**Computed formation energy, lattice parameter a and density of selected crystals of space group R3 that contain tin**

This table contains 10 crystals of space group R3 that contain tin together with their formation energy, lattice parameter a and density, each calculated with PBE as implemented in SIESTA. Calculations of this kind do not establish whether all of these crystals can be synthesized. Some of them exist only as computed structures.

```
crystal     formation energy (eV/atom)   a (Å)  density (g/cm³)
Mg2SiSnO6                       -2.330  5.1308             4.62
Ru4Si3Sn                        -0.372  6.7991             8.67
Mg2GeSnO6                       -2.027  5.2233             5.12
CoAuSn2                          0.036  7.2621            10.04
Ru4Ge3Sn                        -0.119  6.9956             9.84
MgTiCdSnO6                      -2.143  5.3853             5.44
NiAuSn2                         -0.082  7.2920             9.90
CuAuSn2                         -0.018  7.5316             9.44
TiZn2SnO6                       -2.059  5.2759             5.76
Zn2GeSnO6                       -1.491  5.2469             6.34
```

Of the crystals in the table, CuAuSn2 has the largest lattice parameter a (7.5316 Å) and Mg2SiSnO6 the smallest lattice parameter a (5.1308 Å). Crystals with a higher density tend to have a larger lattice parameter a, although not without exception. One deviation concerns CoAuSn2 and CuAuSn2: with 10.04 g/cm³ against 9.44 g/cm³, CoAuSn2 has the higher density, yet its lattice parameter a, 7.2621 Å, is smaller than the 7.5316 Å of CuAuSn2. The 5 crystals that contain oxygen have a mean lattice parameter a of 5.2524 Å, compared with 7.1761 Å for the others.